### Crystals that contain sulfur, calculated effective hole mass, band gap and effective electron mass

The table below lists the effective hole mass, band gap and effective electron mass of 8 crystals that contain sulfur, as calculated with PBE+D4 in CP2K 2026.2. The structures used here were obtained beforehand by relaxation with PBEsol. The values of the mean atomic mass follow directly from the chemical formula and are not calculated results.

| crystal | hole mass (mₑ) | mean atomic mass (u) | band gap (eV) | electron mass (mₑ) |
|---|---|---|---|---|
| ZnGa2S4 (I-4) | 0.4 | 47.58 | 2.413 | 0.225 |
| Mg3Zn5SeS7 (P3m1) | 0.4 | 43.95 | 1.727 | 0.188 |
| Zn5SeS4 (R3m) | 0.4 | 53.41 | 1.633 | 0.161 |
| K2SeS2 (Cmc2_1) | 1.4 | 44.26 | 1.017 | 0.584 |
| Zn4Te2SeS (P1) | 0.2 | 78.47 | 1.000 | 0.110 |
| K4Se5S (Cm) | 1.7 | 58.33 | 0.732 | 0.452 |
| BiSbS3 (Cc) | 0.7 | 85.38 | 0.522 | 0.396 |
| ZnHgS2 (P3m1) | 0.2 | 82.52 | 0.304 | 0.062 |

The effective electron mass ranges from 0.062 mₑ for ZnHgS2 to 0.584 mₑ for K2SeS2. As a rule, the crystals with the larger effective hole mass are also those with the larger effective electron mass. An exception is found in K4Se5S and K2SeS2: K4Se5S has the larger effective hole mass of the two (1.7 mₑ against 1.4 mₑ), yet its effective electron mass is smaller than that of K2SeS2 (0.452 mₑ against 0.584 mₑ). For the 5 crystals that contain zinc, the mean effective electron mass is 0.149 mₑ. For the remaining crystals it is 0.477 mₑ.